This table contains the mean nearest-neighbour distance and formation energy of 7 crystals of four elements. All values were obtained from calculations with SevenNet-0 in SevenNet.

| crystal | structure | mean nearest-neighbour distance (Å) | formation energy (eV/atom) |
|---|---|---|---|
| Al2GaP3O12 | C2 | 1.580 | -2.517 |
| Mg3ZnSi2O8 | R-3m | 1.799 | -2.580 |
| Al2GaInO6 | Pm | 1.879 | -2.304 |
| TiRuPb2O6 | Fm-3m | 2.149 | -1.642 |
| MgCd5Se3S3 | P3m1 | 2.586 | -0.751 |
| Al2In4Sb5N | P3m1 | 2.622 | 0.098 |
| LuYPCl | R3m | 2.740 | -1.623 |

The highest formation energy in the table belongs to Al2In4Sb5N, at 0.098 eV/atom, while the lowest is that of Mg3ZnSi2O8, at -2.580 eV/atom. As a general tendency, rather than a rule, the crystals with a larger mean nearest-neighbour distance are also those with a higher formation energy. Mg3ZnSi2O8 departs from this tendency: its mean nearest-neighbour distance is larger than that of Al2GaP3O12 (1.799 Å against 1.580 Å), yet its formation energy is lower (-2.580 eV/atom against -2.517 eV/atom). Among the 4 crystals that contain oxygen, the formation energy averages -2.261 eV/atom, whereas the remaining crystals average -0.759 eV/atom.